Crystals that contain magnesium: calculated volume per atom, Debye temperature, bulk modulus and density

Calculated values of the volume per atom, Debye temperature, bulk modulus and density for 8 crystals that contain magnesium are summarized below. The calculations used SevenNet-l3i5+D3(BJ) as implemented in SevenNet 0.13.0.

| crystal | structure | volume per atom (Å³) | elastic Debye temperature (K) | bulk modulus (GPa) | density (g/cm³) |
|---|---|---|---|---|---|
| MgZn2Cd3Te6 | P3m1 | 32.345 | 158.2 | 41.1 | 5.38 |
| MgZn4CdTe6 | Cm | 30.210 | 178.5 | 45.8 | 5.33 |
| MgCd2HgS4 | Cm | 24.660 | 192.6 | 55.5 | 4.86 |
| SrMg3O4 | Pm-3m | 11.891 | 666.7 | 116.7 | 3.92 |
| MgZn5O6 | R3 | 12.112 | 397.7 | 133.3 | 5.11 |
| Mg4HgO5 | Immm | 10.642 | 511.9 | 156.5 | 5.90 |
| Mg4ZnCdO6 | Pm | 10.130 | 614.9 | 157.8 | 5.07 |
| Mg2TiGeO6 | R3 | 10.098 | 674.9 | 174.8 | 4.36 |

The Debye temperature and the volume per atom broadly move in opposite directions: a higher Debye temperature usually goes with a smaller volume per atom. SrMg3O4 runs against this trend. Its Debye temperature is higher than that of Mg4HgO5 (666.7 K against 511.9 K), yet its volume per atom is larger (11.891 Å³ against 10.642 Å³).